**Calculated isotopically pure lattice thermal conductivity at 300 K, minimum optical phonon frequency and basal-plane thermal expansion coefficient at 300 K for a set of crystals of space group P-3m1**

The isotopically pure lattice thermal conductivity at 300 K, minimum optical phonon frequency and basal-plane thermal expansion coefficient at 300 K shown below for 15 crystals of space group P-3m1 were calculated with PET-OMAD-S, with every run done in UPET.

```
crystal   lattice thermal conductivity at 300 K, single isotopes (W/(m K))  min. optical phonon at Γ (cm⁻¹)  basal-plane thermal expansion coefficient at 300 K (×10⁻⁶/K)
Cs2PtC2                                                                4.3                             26.4                                                          42.4
Rb2PtC2                                                                5.8                             35.3                                                          35.2
K2PdC2                                                                 5.7                             48.8                                                          37.1
K2PtC2                                                                 6.3                             50.9                                                          37.0
SrZn2As2                                                               4.5                             69.1                                                          14.5
CaZn2As2                                                               4.1                             71.1                                                           9.2
CaMg2Sb2                                                               4.5                             77.2                                                          10.7
SrZn2P2                                                                8.4                             86.9                                                          16.5
CaZn2P2                                                                5.8                             89.8                                                          12.0
BaMg2As2                                                               4.7                             91.1                                                          14.5
SrMg2As2                                                               6.5                            108.3                                                          11.6
Sc2GaN3                                                               10.3                            117.1                                                          11.6
Sc2InN3                                                               11.0                            124.6                                                           7.0
Y2O3                                                                   4.8                            138.7                                                           8.3
Sc2AlN3                                                               20.4                            186.9                                                           7.9
```

Cs2PtC2 has the largest basal-plane thermal expansion coefficient at 300 K in the set, at 42.4 ×10⁻⁶/K, while the smallest basal-plane thermal expansion coefficient at 300 K belongs to Sc2InN3, at 7.0 ×10⁻⁶/K. Where the minimum optical phonon frequency is higher, the basal-plane thermal expansion coefficient at 300 K is usually smaller. BaMg2As2 goes against the trend when set beside CaZn2As2. Its minimum optical phonon frequency is higher, 91.1 cm⁻¹ against 71.1 cm⁻¹, while its basal-plane thermal expansion coefficient at 300 K is larger, 14.5 ×10⁻⁶/K against 9.2 ×10⁻⁶/K. Among the crystals that contain carbon, 4 in number, the mean basal-plane thermal expansion coefficient at 300 K is 37.9 ×10⁻⁶/K, against 11.3 ×10⁻⁶/K among the others.